### Calculated distance to the site's neighbours, maximum atomic spin moment, maximum gap near the Fermi level and change in volume per atom of tantalum-doped crystals

Here we give the distance to the site's neighbours, maximum atomic spin moment, maximum gap near the Fermi level and change in volume per atom of 8 tantalum-doped crystals. The values come from r2SCAN+rVV10 calculations in the unnamed code.

<table>
<tr><th>crystal</th><th>crystal structure</th><th>defect</th><th>mean distance to neighbours (Å)</th><th>max. spin moment of an atom (μB)</th><th>max. gap near the Fermi level (eV)</th><th>change in volume (%)</th></tr>
<tr><td>TiSi2O6</td><td>C222</td><td>Ta-doped, cell of 36 atoms</td><td>1.9008</td><td>0.25</td><td>3.131</td><td>0.50</td></tr>
<tr><td>MgGeAs2</td><td>I-42d</td><td>Ta-doped, cell of 32 atoms</td><td>2.4752</td><td>0.48</td><td>0.618</td><td>0.89</td></tr>
<tr><td>Cu2ZnSnS4</td><td>I-4</td><td>Ta-doped, cell of 32 atoms</td><td>2.3445</td><td>0.51</td><td>0.746</td><td>-0.66</td></tr>
<tr><td>CaF2</td><td>fluorite</td><td>Ta-doped, cell of 24 atoms</td><td>2.2887</td><td>0.70</td><td>6.700</td><td>-1.38</td></tr>
<tr><td>InP</td><td>wurtzite</td><td>Ta-doped, cell of 36 atoms</td><td>2.4492</td><td>0.94</td><td>0.707</td><td>-0.40</td></tr>
<tr><td>InSe</td><td>R3m</td><td>Ta-doped, cell of 28 atoms</td><td>2.5839</td><td>1.07</td><td>0.376</td><td>-0.74</td></tr>
<tr><td>ZnTe</td><td>zinc blende</td><td>Ta-doped, cell of 32 atoms</td><td>2.7230</td><td>1.62</td><td>1.002</td><td>1.23</td></tr>
<tr><td>BiFeO3</td><td>R3c</td><td>Ta-doped, cell of 40 atoms</td><td>2.0265</td><td>3.86</td><td>1.496</td><td>-0.48</td></tr>
</table>

Crystals with a larger distance to the site's neighbours mostly have a smaller maximum gap near the Fermi level. There are exceptions. Compare Ta-doped ZnTe and Ta-doped MgGeAs2: distance to the site's neighbours 2.7230 Å and 2.4752 Å, maximum gap near the Fermi level 1.002 eV and 0.618 eV. Here the crystal with the larger distance to the site's neighbours has the larger maximum gap near the Fermi level, against the trend.